### Band gaps of crystals of two elements

The table lists the band gaps of 13 crystals of two elements, calculated with HSE06 in the unnamed code. The crystal structures were relaxed beforehand with PBE+D3(BJ), a different method from the one used for these values. The mean atomic mass is not a result of the calculations. It follows directly from the formula.

```
crystal,structure,band gap (eV),mean atomic mass (u)
CuS,P4/nmm,0.00,47.8
ZrTe2,Pa-3,0.00,115.5
VS2,Imma,0.00,38.4
TiSe2,CdI2 type,0.00,68.6
FeS,P4/nmm,0.00,44.0
CoS,P4/nmm,0.00,45.5
WSe3,P4/ncc,0.67,105.2
SnSe2,CdI2 type,0.98,92.2
HfSe2,P2_1/c,1.20,112.1
MoSe2,P6_3/mmc,1.23,84.6
GaS,R-3m,2.33,50.9
HgO,P3_221,2.55,108.3
CrO3,Ama2,3.36,25.0
```

Sorting by band gap does not bring the mean atomic mass into any recognisable order for this set.